# Results for crystals of two elements: Poisson's ratio, maximum zone-centre phonon frequency without LO shift and elastic constant C12

The table below lists the Poisson's ratio, maximum zone-centre phonon frequency without LO shift and elastic constant C12 of 10 crystals of two elements, all calculated with r2SCAN in GPAW.

```
crystal,structure,Poisson's ratio,"max. phonon at Γ, no LO shift (cm⁻¹)",C12 (GPa)
VRu,CsCl type,0.3584,56,224
InSb,wurtzite,0.2758,177,30
SrGa2,P6/mmm,0.1977,221,28
LiHg,CsCl type,0.2830,261,30
AlIr,CsCl type,0.3152,294,204
CoSi2,fluorite,0.3299,348,163
Li2Se,antifluorite,0.1837,348,18
AlAs,zinc blende,0.2547,358,56
Al2Ru,I4/mmm,0.2061,452,118
Si5Sn,P3m1,0.2191,494,44
```

The Poisson's ratio ranges from 0.1837 for Li2Se up to 0.3584 for VRu. There is a rough trend that the Poisson's ratio is higher where the elastic constant C12 is higher. The trend breaks for Al2Ru and LiHg. Al2Ru has an elastic constant C12 of 118 GPa and LiHg one of 30 GPa, yet the Poisson's ratio is 0.2061 for Al2Ru and 0.2830 for LiHg, so lower for Al2Ru.